**Results for crystals that contain zinc: minimum optical phonon frequency, formation energy and density**

The table lists the minimum optical phonon frequency, formation energy and density of 18 crystals that contain zinc, calculated with HSE06 in the unnamed code.

```
crystal,min. optical phonon at Γ (cm⁻¹),formation energy (eV/atom),density (g/cm³)
Ca2ZnWO6 (I4/m),-141.1,-2.4659,6.0
HfZn2SnO6 (R3),113.5,-2.1054,7.5
TiZn2GeO6 (R3),110.7,-2.0429,5.9
Li2ZnSiSe2S2 (C2),88.7,-1.0375,3.3
Y3ZnN (Pm-3m),96.0,-0.8993,5.3
ZnInAsSe (R3m),49.8,-0.5716,5.3
Zn2AlAgTe4 (I-42m),44.8,-0.5541,5.4
Zn2GaPN4 (I-4),178.2,-0.5126,5.6
ZnCu2PbS4 (I-42m),69.0,-0.4562,5.3
ZnTlAsSe (R3m),41.4,-0.3351,6.5
ScZnAu6 (P4/mmm),47.2,-0.3266,15.3
ZnGeP2 (I-42d),99.9,-0.2802,4.1
ZnSnAsP (R3m),59.3,-0.2273,5.0
Y3Mg2Zn (P-3m1),78.5,-0.2060,4.0
Zn2Ni6C (Fm-3m),126.0,-0.1466,8.7
V2Zn5Al (C222),73.5,-0.1105,6.2
NbZnAu6 (P4/mmm),-32.8,-0.0097,16.0
Zn2Si (antifluorite),137.7,0.1216,5.1
```

Across these crystals, the minimum optical phonon frequency does not follow the density in any evident way.

Imaginary phonon frequencies are listed as negative values. Their presence means the structure is not stable in this form. The calculations leave open whether every crystal listed can be made. A number of them have not been realised outside computation.